Calculations with rVV10, carried out in VASP, give the volume per atom and band gap of the 16 crystals of space group Cm listed below. Unlike the other columns, the mean atomic mass is not calculated but follows directly from the formula.

| crystal | volume per atom (Å³) | band gap (eV) | mean atomic mass (u) |
|---|---|---|---|
| W2Te3Se | 25.6 | 0.8 | 138.24 |
| W4Te5Se3 | 24.9 | 0.8 | 134.19 |
| Ge3Sn5Te4 | 34.5 | 0.0 | 110.15 |
| W4Te3S5 | 21.7 | 0.7 | 106.54 |
| Ge7SnTe8 | 30.0 | 0.5 | 102.99 |
| PtSeS | 20.6 | 0.0 | 102.04 |
| HfSeS | 24.3 | 0.7 | 96.51 |
| Ge7SnTe4 | 30.3 | 0.0 | 94.79 |
| Ge7SnSe8 | 25.6 | 0.8 | 78.68 |
| ZrSeS | 24.7 | 0.5 | 67.42 |
| GeSn3O4 | 17.8 | 1.4 | 61.59 |
| AlGa3P4 | 21.1 | 1.5 | 45.01 |
| NbO2 | 12.6 | 0.0 | 41.63 |
| AlB2SbN2 | 16.2 | 0.0 | 33.06 |
| AlB2AsN2 | 14.5 | 1.1 | 25.26 |
| AlB2PN2 | 13.7 | 1.4 | 17.93 |

At one end of the range lies Ge3Sn5Te4, with a volume per atom of 34.5 Å³. At the other lies NbO2, with 12.6 Å³. Where the mean atomic mass is higher, the volume per atom is mostly larger too. For W4Te3S5 and Ge7SnSe8 the tendency does not hold. With 106.54 u, the mean atomic mass of W4Te3S5 is higher than the 78.68 u of Ge7SnSe8, yet its volume per atom, 21.7 Å³, is smaller than 25.6 Å³.

Whether all of these crystals can actually be made is not shown by calculations of this kind, and some of them exist only on paper.